Calculated maximum shift of a host atom and defect formation energy of point defects in crystals that contain selenium

I calculated the maximum shift of a host atom and defect formation energy of 21 point defects in crystals that contain selenium with PET-MAD-S 1.6+D3(BJ), using UPET 0.3.1, and put the results in the table below.

<table>
<tr><th>crystal</th><th>crystal structure</th><th>defect</th><th>max. shift of a host atom (Å)</th><th>defect formation energy (eV)</th></tr>
<tr><td>Ga8Te2Se5S</td><td>Pm</td><td>Se vacancy (site 2 of 5), cell of 31 atoms</td><td>0.4</td><td>3.560</td></tr>
<tr><td>SiSe2</td><td>Ibam</td><td>Se-on-Si antisite, cell of 36 atoms</td><td>0.6</td><td>3.726</td></tr>
<tr><td>W4SeS7</td><td>–</td><td>S vacancy (site 1 of 3), sheet, cell of 35 atoms</td><td>0.1</td><td>3.286</td></tr>
<tr><td>InSb3Te3Se3</td><td>P1</td><td>Te vacancy (next to 2 In and 1 Sb), cell of 29 atoms</td><td>1.5</td><td>1.465</td></tr>
<tr><td>W2SeS3</td><td>P3m1</td><td>Se-on-S antisite (site 2 of 3), cell of 24 atoms</td><td>0.0</td><td>0.572</td></tr>
<tr><td>BiSb3Te3Se3</td><td>Pm</td><td>Bi interstitial, cell of 41 atoms</td><td>2.5</td><td>1.582</td></tr>
<tr><td>GeSnSe3S</td><td>P3m1</td><td>S-on-Sn antisite, cell of 24 atoms</td><td>0.1</td><td>2.669</td></tr>
<tr><td>BiSb3Te4Se2</td><td>Pm</td><td>Sb vacancy (site 2 of 3), cell of 29 atoms</td><td>0.2</td><td>1.605</td></tr>
<tr><td>Zn6SeS5</td><td>P3m1</td><td>Zn vacancy (site 6 of 6), cell of 35 atoms</td><td>0.1</td><td>4.679</td></tr>
<tr><td>KMo3Se3</td><td>P6_3/m</td><td>Mo vacancy, cell of 27 atoms</td><td>0.2</td><td>1.608</td></tr>
<tr><td>Sn2SeS3</td><td>Ima2</td><td>Sn interstitial, cell of 25 atoms</td><td>0.1</td><td>0.728</td></tr>
<tr><td>SnSe2</td><td>CdI2 type</td><td>Se vacancy, cell of 26 atoms</td><td>0.3</td><td>1.433</td></tr>
<tr><td>As2Se3</td><td>C2/m</td><td>Se vacancy (site 1 of 3), cell of 29 atoms</td><td>0.6</td><td>1.329</td></tr>
<tr><td>Hg2TeSe</td><td>R3m</td><td>Se vacancy, cell of 27 atoms</td><td>2.4</td><td>1.360</td></tr>
<tr><td>NaCuSe</td><td>Cmme</td><td>Na vacancy, +0.8% biaxial strain in the (110) plane, cell of 23 atoms</td><td>0.1</td><td>1.745</td></tr>
<tr><td>ZrSnSe4</td><td>P-3m1</td><td>Sn-on-Zr antisite, cell of 24 atoms</td><td>0.0</td><td>3.712</td></tr>
<tr><td>BiSeI</td><td>Pnma</td><td>Se interstitial, cell of 25 atoms</td><td>0.7</td><td>1.350</td></tr>
<tr><td>Sn3SeS5</td><td>P3m1</td><td>Se-on-S antisite (site 5 of 5), cell of 36 atoms</td><td>0.0</td><td>0.270</td></tr>
<tr><td>BiSb3Te5Se</td><td>R3m</td><td>Te vacancy (site 3 of 5), cell of 29 atoms</td><td>0.2</td><td>1.580</td></tr>
<tr><td>Al2SeS</td><td>R3m</td><td>S vacancy, cell of 27 atoms</td><td>0.3</td><td>4.315</td></tr>
<tr><td>GaCuSe2</td><td>I-42d</td><td>Cu vacancy, cell of 31 atoms</td><td>0.1</td><td>0.184</td></tr>
</table>

As far as I can tell, the defect formation energy doesn't follow the maximum shift of a host atom here, in either direction. The Zn vacancy in Zn6SeS5 has the highest defect formation energy in the table at 4.679 eV, and the Cu vacancy in GaCuSe2 has the lowest defect formation energy at 0.184 eV. All defects here are neutral, with energies given for atoms exchanged with the pure elements.